We calculated the elastic constant C12, minimum optical phonon frequency and volume per atom of 14 crystals that contain sodium with PBEsol. The calculations were run in VASP. The results are in the table. The column with the mean atomic mass needs no calculation. The formula is enough to find it.

| crystal | C12 (GPa) | mean atomic mass (u) | min. optical phonon at Γ (cm⁻¹) | volume per atom (Å³) |
|---|---|---|---|---|
| K2Na2I2O (I4/mmm) | 2.74 | 56 | 13 | 30.4 |
| KNa2 (P6_3/mmc) | 4.27 | 28 | 45 | 46.7 |
| CsNaI2O8 (R-3m) | 8.93 | 45 | 41 | 18.4 |
| KNaSe (P4/nmm) | 14.72 | 47 | 86 | 31.0 |
| Na3LiBr4 (P-43m) | 15.03 | 49 | 33 | 32.0 |
| Na2MgF4 (I4/mmm) | 21.35 | 21 | -49 | 12.6 |
| NaSbTeSe (R3m) | 21.58 | 88 | 83 | 28.0 |
| NaLiS2 (P6_3/mmc) | 26.48 | 24 | -50 | 19.1 |
| NaScSe2 (R-3m) | 26.77 | 56 | 129 | 22.5 |
| NaPt2S3 (R-3m) | 37.45 | 85 | 66 | 20.3 |
| NaCu2 (cubic Laves) | 47.87 | 50 | 122 | 15.1 |
| NaBiO3 (R3c) | 61.52 | 56 | 147 | 13.3 |
| Na2SnTeO6 (R-3) | 91.11 | 39 | 65 | 11.7 |
| NaLu2CuO4 (I-4m2) | 166.55 | 63 | 75 | 12.3 |

In the table, the elastic constant C12 ranges from 2.74 GPa for K2Na2I2O to 166.55 GPa for NaLu2CuO4. So NaLu2CuO4 has the highest elastic constant C12 and K2Na2I2O the lowest elastic constant C12. In most cases, a higher elastic constant C12 goes with a smaller volume per atom. There may be exceptions. Compare NaSbTeSe with CsNaI2O8. The elastic constant C12 is higher for NaSbTeSe (21.58 GPa) than for CsNaI2O8 (8.93 GPa). But the volume per atom of NaSbTeSe (28.0 Å³) is larger than that of CsNaI2O8 (18.4 Å³). The elastic constant C12 of Na2MgF4 (21.35 GPa) is close to that of NaSbTeSe (21.58 GPa). The volume per atom is not close, though. It is 12.6 Å³ for Na2MgF4 and 28.0 Å³ for NaSbTeSe. Taking only the 5 crystals that contain oxygen, the mean elastic constant C12 is 66.17 GPa. Taking all the others, it is 23.95 GPa. The table lists the phonon frequencies. Negative numbers here mean imaginary frequencies. So a negative entry tells us that the structure is not stable in this form.